Comparing films that contain ruthenium by work function and mean nearest-neighbour distance

The following table holds results for 13 films that contain ruthenium, namely their work function and mean nearest-neighbour distance. These were computed with PBEsol in Quantum ESPRESSO.

| crystal | crystal structure | film | work function (eV) | mean nearest-neighbour distance (Å) |
|---|---|---|---|---|
| BaSrRuO4(100) | I4mm | 5.8 Å | 3.2 | 2.17 |
| Al3Ru2(001) | I4/mmm | 21.4 Å | 3.3 | 2.52 |
| Al4CuRu(101) | P4/mmm | 13.4 Å | 4.3 | 2.45 |
| Al2Ru(100) | I4/mmm | 15.6 Å | 4.4 | 2.56 |
| AlRu2Ge2(001) | – | 7 Å, Ge at the surface | 4.5 | 2.57 |
| Al6Co2NiRu3(10-10) | P-3m1 | 7.1 Å | 4.6 | 2.46 |
| RuGe2(111) | fluorite | 6.8 Å | 4.7 | 2.48 |
| IrRu(11-20) | R-3m | 4.0 Å | 4.8 | 2.51 |
| AlRu2W(110) | Heusler | 10.7 Å | 4.8 | 2.56 |
| Ru2P(010) | Pnma | 3.8 Å | 4.9 | 2.33 |
| RuRe(10-10) | R-3m | 4.7 Å | 4.9 | 2.44 |
| GaRu3(100) | I4/mmm | 5.6 Å | 4.9 | 2.58 |
| VRuO4(100) | Cmmm | 9.8 Å | 5.3 | 1.88 |

For these crystals, the work function does not follow the mean nearest-neighbour distance in any clear way. At 5.3 eV, the work function of VRuO4(100) is the largest in this set, while BaSrRuO4(100) has the smallest work function, 3.2 eV.